Data set: densities of states near the Fermi level of crystals of space group P-6m2 that contain sulfur

What follows is a table of densities of states near the Fermi level for 11 crystals of space group P-6m2 that contain sulfur, computed with the unnamed code at the r2SCAN level. The geometries come from an earlier relaxation with PBE+D3(BJ) and were kept as they were for the present calculations. The mean atomic mass listed here follows from the formula and is therefore independent of the calculations.

| crystal | mean atomic mass (u) | DOS within 0.2 eV of the Fermi level (states/eV per atom) |
|---|---|---|
| ZrVS4 | 45.1 | 0.2 |
| VMoS4 | 45.9 | 0.1 |
| NbMoS4 | 52.8 | 0.4 |
| TiReS4 | 60.4 | 0.5 |
| VWS4 | 60.5 | 0.1 |
| ZrReS4 | 67.6 | 0.5 |
| ReMoS4 | 68.4 | 0.5 |
| NbTeS | 84.2 | 1.2 |
| TaTeS | 113.5 | 1.1 |
| ReTeS | 115.3 | 0.8 |
| PtTeS | 118.2 | 0.5 |

As a rule, though not without exceptions, the crystals whose mean atomic mass is higher are also those whose density of states near the Fermi level is higher. An example that runs the other way is PtTeS, whose mean atomic mass of 118.2 u is higher than the 84.2 u of NbTeS, while its density of states near the Fermi level, 0.5 states/eV per atom, is lower than the 1.2 states/eV per atom found for NbTeS. In addition, the data set shows VWS4 with a higher mean atomic mass than NbMoS4 (60.5 u and 52.8 u, respectively), and VWS4 still ends up with a lower density of states near the Fermi level, 0.1 states/eV per atom as opposed to 0.4 states/eV per atom.